### Computed minimum direct gaps for crystals that contain hafnium

Calculations with r2SCAN+rVV10 in VASP provided the minimum direct gaps of the 14 crystals that contain hafnium listed here. All calculations start from structures relaxed with r2SCAN. The mean atomic mass is not a calculated result but follows directly from the formula.

| crystal | structure | mean atomic mass (u) | minimum direct gap (eV) |
|---|---|---|---|
| La2HfSe2N2 | P-6m2 | 92 | 0.2 |
| Zr2HfS6 | P-3m1 | 61 | 0.5 |
| Hf2InCuO6 | R3 | 63 | 1.5 |
| HfTiGe2O6 | P4/mmm | 47 | 2.0 |
| HfSn3O8 | I-42m | 55 | 2.6 |
| ZrHfSiO6 | P3m1 | 44 | 2.9 |
| HfSnPb2O6 | P4/mmm | 81 | 3.0 |
| ZrHf2SiO8 | Cmmm | 50 | 3.1 |
| HfSnO4 | P-42_1m | 60 | 3.3 |
| HfSnO4 | P2_1/c | 60 | 3.3 |
| ZrHf2O6 | P-3m1 | 60 | 4.2 |
| KLaHf2O6 | Amm2 | 63 | 4.3 |
| HfO2 | fluorite | 70 | 4.3 |
| HfO2 | P4_2/nmc | 70 | 5.3 |

No clear link between the mean atomic mass and the minimum direct gap is apparent in these data.